# Table of crystals of three elements: formation energy and volume per atom

This table covers 9 crystals of three elements. For each, the formation energy and volume per atom were computed with MACE-MPA-0. MACE 0.3.16 was used.

| crystal | formation energy (eV/atom) | volume per atom (Å³) |
|---|---|---|
| TiGa5Co (P4/mmm) | -0.3628 | 15.223 |
| Zr2AlC (P6_3/mmc) | -0.6943 | 17.263 |
| Ti3NbO8 (C2/m) | -3.0383 | 11.161 |
| Hf2N2O (P2_1/m) | -2.2621 | 12.475 |
| MnCd3Te4 (Pmm2) | -0.4092 | 35.817 |
| CoNiCu (Imm2) | 0.0915 | 11.264 |
| SrTiO3 (P3m1) | -2.8865 | 12.916 |
| AlCuRu2 (Pmn2_1) | -0.1286 | 13.412 |
| LiGaS2 (P3m1) | -0.9182 | 20.702 |

Of all entries, the formation energy of CoNiCu is highest (0.0915 eV/atom). That of Ti3NbO8 is lowest (-3.0383 eV/atom). No clear tendency links the volume per atom to the formation energy in these data. The volume per atom is almost equal for Ti3NbO8 (11.161 Å³) and CoNiCu (11.264 Å³). The formation energy, however, is -3.0383 eV/atom for Ti3NbO8 and 0.0915 eV/atom for CoNiCu. Of these crystals, 3 contain oxygen. Their mean formation energy is -2.7290 eV/atom. For the others, it is -0.4036 eV/atom.